# Crystals that contain gallium: maximum zone-centre phonon frequency without LO shift and volume per atom

Listed: maximum zone-centre phonon frequency without LO shift and volume per atom of 11 crystals that contain gallium, computed with SevenNet-0 in SevenNet. Mean atomic masses are taken from the formulas, not from the calculations.

```
crystal    structure  max. phonon at Γ, no LO shift (cm⁻¹)  mean atomic mass (u)  volume per atom (Å³)
AlGaN2O8          C2                                1030.5                  21.1                  11.2
YGaO3           R-3c                                 660.5                  41.3                  11.4
Ga3InN4         Amm2                                 655.5                  47.5                  12.8
YGa2InO6         R32                                 634.4                  43.9                  11.3
YGaN2           R-3m                                 551.5                  46.7                  12.2
KGaSO           Pmm2                                 408.8                  39.2                  21.2
GaInAsN   I2_12_12_1                                 391.0                  68.4                  19.6
GaInSbP         Pmm2                                 274.4                  84.3                  28.0
Ga4Ni3          C2/m                                 265.1                  65.0                  14.5
PrAl2Ga2      I4/mmm                                 219.2                  66.9                  20.3
GaInSbAs         R3m                                 194.5                  95.3                  29.8
```

Where the maximum zone-centre phonon frequency without LO shift is higher, the volume per atom is usually smaller. The trend is not followed by KGaSO and Ga4Ni3. The maximum zone-centre phonon frequency without LO shift of KGaSO is higher (408.8 cm⁻¹, against 265.1 cm⁻¹ for Ga4Ni3), while the volume per atom of KGaSO, at 21.2 Å³, is larger than the 14.5 Å³ of Ga4Ni3. A mean volume per atom of 11.6 Å³ is found for the 3 crystals that contain yttrium, against 19.7 Å³ for the rest. It is not shown by calculations of this kind that all these crystals can be made. Some have only been described on paper.